Crystals that contain titanium and their mean nearest-neighbour distance, density, maximum zone-centre phonon frequency without LO shift and minimum optical phonon frequency

The mean nearest-neighbour distance, density, maximum zone-centre phonon frequency without LO shift and minimum optical phonon frequency shown here for 6 crystals that contain titanium were not measured but calculated, with r2SCAN+D3(BJ) as implemented in VASP 6.6.1.

```
crystal  structure  mean nearest-neighbour distance (Å)  density (g/cm³)  max. phonon at Γ, no LO shift (cm⁻¹)  min. optical phonon at Γ (cm⁻¹)
TiTe2    CdI2 type                               2.7620            6.217                                275.45                           103.49
TiTe2          R3m                               2.7839            6.095                                277.08                            74.47
TiSe2    CdI2 type                               2.5462            5.234                                308.05                           145.67
TiSe2          R3m                               2.5663            5.179                                311.45                            88.46
HfTiS4       P-3m1                               2.4788            4.751                                368.27                            32.09
ZrTiS6          Pm                               2.2865            3.506                                577.49                            70.28
```

Without a single exception, the ranking of the crystals by density was the inverse of their ranking by maximum zone-centre phonon frequency without LO shift.